### Change in volume per atom, distance to the site's neighbours and maximum gap near the Fermi level computed for silver-doped crystals

For this table I ran the unnamed code with r2SCAN on 10 silver-doped crystals and took their change in volume per atom, distance to the site's neighbours and maximum gap near the Fermi level from the output.

| crystal | crystal structure | defect | change in volume (%) | mean distance to neighbours (Å) | max. gap near the Fermi level (eV) |
|---|---|---|---|---|---|
| GaSb | zinc blende | Ag-doped, cell of 32 atoms | 0.1 | 2.666 | 0.3 |
| Cu3PSe4 | Pmn2_1 | Ag-doped, cell of 32 atoms | 1.7 | 2.620 | 0.4 |
| Cu2HgSiTe4 | I-42m | Ag-doped, cell of 40 atoms | −0.7 | 2.777 | 0.4 |
| Mg2Ge | antifluorite | Ag-doped, cell of 48 atoms | −0.2 | 2.812 | 0.5 |
| Mg2Si | antifluorite | Ag-doped, cell of 48 atoms | −0.4 | 2.769 | 0.5 |
| GaAs | wurtzite | Ag-doped, cell of 36 atoms | 0.5 | 2.525 | 0.7 |
| Mg2GeO4 | spinel | Ag-doped, cell of 56 atoms | 1.5 | 2.229 | 2.3 |
| ZnS | zinc blende | Ag-doped, cell of 54 atoms | 0.6 | 2.469 | 2.4 |
| Mg2PN3 | Cmc2_1 | Ag-doped, cell of 48 atoms | 1.0 | 2.262 | 3.3 |
| SiO2 | Ibam | Ag-doped, cell of 54 atoms | 1.3 | 1.979 | 4.5 |

Of all the crystals here, Ag-doped Cu3PSe4 has the largest change in volume per atom, 1.7 %, and Ag-doped Cu2HgSiTe4 the smallest change in volume per atom, −0.7 %. As far as I can see, distance to the site's neighbours tends to drop as change in volume per atom rises in this set. I'd point out Ag-doped Cu3PSe4 and Ag-doped Mg2PN3 as a counterexample. Ag-doped Cu3PSe4 has a change in volume per atom of 1.7 % and Ag-doped Mg2PN3 one of 1.0 %, while their distances to the site's neighbours are 2.620 Å and 2.262 Å, so the distance to the site's neighbours of Ag-doped Cu3PSe4 is larger.